### Crystals of space group P4mm that contain oxygen: calculated band gap and volume per atom

We report the band gap and volume per atom of 8 crystals of space group P4mm that contain oxygen, calculated at the PBE level with Quantum ESPRESSO. We list the mean atomic mass for reference. It follows from the formula.

| crystal | band gap (eV) | mean atomic mass (u) | volume per atom (Å³) |
|---|---|---|---|
| ScBiO3 | 1.375 | 60.39 | 14.9 |
| NaZr2BiO6 | 2.793 | 51.04 | 14.8 |
| SrZrO3 | 3.381 | 45.37 | 14.6 |
| ZrTiSn2O6 | 1.647 | 47.25 | 14.3 |
| BaCaTiNbO6 | 0.000 | 41.42 | 13.0 |
| MnBiO3 | 0.000 | 62.38 | 12.6 |
| Mg2ZnHgO4 | 0.000 | 47.32 | 11.8 |
| AlCuO2 | 0.000 | 30.63 | 10.9 |

The 3 crystals that contain zirconium have a mean band gap of 2.607 eV, compared with 0.275 eV for the rest. Crystals with a larger band gap tend to have a larger volume per atom as well. An exception appears for SrZrO3 and ScBiO3, where SrZrO3 has the larger band gap (3.381 eV against 1.375 eV) but a smaller volume per atom (14.6 Å³ against 14.9 Å³).